# A table of maximum atomic spin moment and substitution energy for point defects in crystals that contain oxygen

Take 7 point defects in crystals that contain oxygen. Their maximum atomic spin moment and substitution energy were worked out with PBEsol in the unnamed plane-wave code, and that is what the table shows.

\begin{tabular}{lrrrr}
\hline
crystal & crystal structure & defect & max. spin moment of an atom (μB) & substitution energy (eV) \\
\hline
BaFeO3 & P6\_3/mmc & Mn-doped, cell of 30 atoms & 3.517 & -1.065 \\
BaNiO2 & Cmcm & Cu-doped, cell of 32 atoms & 0.421 & 0.770 \\
ZnCr2Se2O2 & Cm & Bi-doped, cell of 28 atoms & 2.483 & 2.030 \\
MnInO3 & P6\_3/mmc & Sn-doped, cell of 30 atoms & 3.384 & 1.006 \\
BaO & NiAs type & Rb-doped, cell of 36 atoms & 0.062 & 3.608 \\
SiO2 & C222\_1 & Ga-doped, cell of 36 atoms & 0.131 & 5.792 \\
Ta2VO6 & P4\_2/mnm & Nb-doped, cell of 36 atoms & 1.922 & 0.429 \\
\hline
\end{tabular}

On the whole, the larger the maximum atomic spin moment, the lower the substitution energy, as a rule rather than without fail. An exception is Bi-doped ZnCr2Se2O2: its maximum atomic spin moment is larger than that of Cu-doped BaNiO2 (2.483 μB against 0.421 μB), yet its substitution energy is higher (2.030 eV against 0.770 eV). Another exception shows up when you put Sn-doped MnInO3 next to Nb-doped Ta2VO6. The maximum atomic spin moment of Sn-doped MnInO3 is larger, 3.384 μB to 1.922 μB, while its substitution energy is higher, 1.006 eV to 0.429 eV. Mn-doped BaFeO3 comes out with the largest maximum atomic spin moment in the table, 3.517 μB, while Rb-doped BaO has the smallest, 0.062 μB.

Here the defects carry no charge, and their energies assume atoms are exchanged with the pure elements.